Table of density and mean nearest-neighbour distance for crystals of the Cu3Au type

Below are calculated values of the density and mean nearest-neighbour distance for 18 crystals of the Cu3Au type. The method is revPBE, and the program is GPAW. The mean atomic mass depends only on the formula, not on the calculations.

| crystal | density (g/cm³) | mean nearest-neighbour distance (Å) | mean atomic mass (u) |
|---|---|---|---|
| Mg3In | 3.3 | 3.21 | 46.9 |
| Mg3Sn | 3.4 | 3.20 | 47.9 |
| LaPd3 | 9.8 | 3.02 | 114.5 |
| Nb3Sn | 8.7 | 3.00 | 99.4 |
| Ti3Sn | 5.9 | 2.96 | 65.6 |
| LuPd3 | 11.7 | 2.91 | 123.6 |
| Pt3Sn | 17.3 | 2.88 | 176.0 |
| InPt3 | 17.3 | 2.88 | 175.0 |
| Pd3Sn | 10.8 | 2.87 | 109.5 |
| ScPd3 | 9.2 | 2.85 | 91.1 |
| TiPd3 | 9.9 | 2.79 | 91.8 |
| VPt3 | 17.3 | 2.78 | 159.0 |
| FePt3 | 17.5 | 2.78 | 160.3 |
| VIr3 | 18.3 | 2.72 | 156.9 |
| Fe3Pt | 11.2 | 2.67 | 90.7 |
| GaFe3 | 7.8 | 2.61 | 59.3 |
| TiNi3 | 7.8 | 2.57 | 56.0 |
| Ni3Si | 7.7 | 2.49 | 51.0 |

The density is highest for VIr3, with 18.3 g/cm³. It is lowest for Mg3In, with 3.3 g/cm³. The table shows a link between the two properties. A higher density mostly comes with a higher mean atomic mass. VIr3 does not fit the pattern when set beside Pt3Sn. Its density is higher (18.3 g/cm³ against 17.3 g/cm³). Its mean atomic mass is lower (156.9 u against 176.0 u). The atoms of Pt3Sn occupy more space than those of VIr3, at 16.9 Å³ against 14.2 Å³ per atom. This outweighs their greater mass. So Pt3Sn is the less dense crystal. Among the crystals, 5 contain platinum. Their mean density is 16.1 g/cm³, against 8.8 g/cm³ for the rest. The volumes here come from revPBE. They are usually slightly larger than measured, which makes the densities slightly too low.